# Table of mean nearest-neighbour distance and density for crystals that contain gallium

This table holds calculated mean nearest-neighbour distance and density for 9 crystals that contain gallium, obtained with vdW-DF-C09 in SIESTA.

| crystal | mean nearest-neighbour distance (Å) | density (g/cm³) |
|---|---|---|
| GaSb3Te2Se4 (Cm) | 2.816 | 6.12 |
| ScGa3 (Cu3Au type) | 2.882 | 6.23 |
| GaSb (P4_2/mnm) | 2.661 | 5.13 |
| Li2Ga2SiGe (P-4m2) | 2.565 | 4.04 |
| MgGa2SiO6 (P-6m2) | 1.839 | 4.68 |
| AlGaCu2Se4 (I-4) | 2.427 | 5.06 |
| GaSb (wurtzite) | 2.669 | 5.42 |
| Ga2Au (antifluorite) | 2.667 | 9.56 |
| GaIn2Te4 (P3m1) | 2.813 | 5.66 |

- Ga2Au had the highest density, 9.56 g/cm³, and Li2Ga2SiGe the lowest, 4.04 g/cm³.
- Where the mean nearest-neighbour distance was larger, the density was usually higher too.
- GaSb3Te2Se4 and Ga2Au went against this. GaSb3Te2Se4 had the larger mean nearest-neighbour distance, 2.816 Å against 2.667 Å, but its density, 6.12 g/cm³, was lower than the 9.56 g/cm³ of Ga2Au.